Below are net spin moments per atom for 8 crystals that contain chromium, as obtained from calculations with vdW-DF2 in SIESTA. Prior to these calculations, all structures had been relaxed with r2SCAN. The column for mean atomic mass is computed from the formula alone.

```
crystal              mean atomic mass (u)  net moment per atom (μB)
Hf3CrN4 (P4/mmm)                       80                      0.35
HfTi5Cr2N8 (I4/mmm)                    40                      0.29
Hf5TiCr2N8 (I4/mmm)                    72                      0.35
Cr2Pd3Pt5 (Pm)                        140                      0.60
CrPd4 (I4/m)                           96                      0.70
Hf3Ti3Cr2N8 (Immm)                     56                      0.32
Ti3CrN4 (P4/mmm)                       31                      0.31
CrPt4 (I4/m)                          166                      0.55
```

- Mean atomic mass and net spin moment per atom tend to move together here. Crystals with a higher mean atomic mass mostly show a larger net spin moment per atom.
- CrPt4 and CrPd4 do not follow this tendency. CrPt4 has the higher mean atomic mass (166 u against 96 u), but its net spin moment per atom is smaller (0.55 μB against 0.70 μB).
- Separating the 5 crystals that contain nitrogen from the others gives mean net spin moments per atom of 0.32 μB and 0.62 μB, respectively.

Calculations of this type leave open whether these crystals can all be made. Some of them have so far existed only on paper.